Here are the band gaps I calculated for 10 crystals that contain yttrium, using AM05 as implemented in VASP. I should add that the structures used here had already been relaxed with PBEsol. The mean atomic mass is listed only for reference, since it follows from the formula rather than from the calculations. Keep in mind that AM05 usually gives band gaps smaller than those measured.

```
crystal	structure	band gap (eV)	mean atomic mass (u)
YGaO3	R32	3.2	41.33
YInO3	R32	2.7	50.34
Y2AgAuO4	P-6m2	2.5	68.33
Y3Al2GaIn2N8	Cm	1.3	45.76
YTlO3	R32	1.2	68.26
Y3InN4	I4/mmm	0.8	54.70
YAuO3	R32	0.0	66.77
YTlAgAuO4	P3m1	0.0	82.77
YTa3Mn3Ge6	P6mm	0.0	94.80
YNb3Mn3Ge6	P6mm	0.0	74.48
```

Take YGaO3 3.2 eV, YInO3 2.7 eV, YTlO3 1.2 eV, where one element moves down its group and the rest stay the same. The band gap goes down at every step. The mean atomic mass and the band gap broadly run against each other here, so that a higher mean atomic mass usually comes with a smaller band gap. Not every pair fits, though. Y2AgAuO4 has a mean atomic mass of 68.33 u and Y3InN4 one of 54.70 u, so Y2AgAuO4 is the one with the higher mean atomic mass, and still its band gap of 2.5 eV is larger than the 0.8 eV of Y3InN4. Y2AgAuO4 and YTlO3 have nearly the same mean atomic mass, 68.33 u and 68.26 u, yet their band gaps differ clearly, at 2.5 eV and 1.2 eV.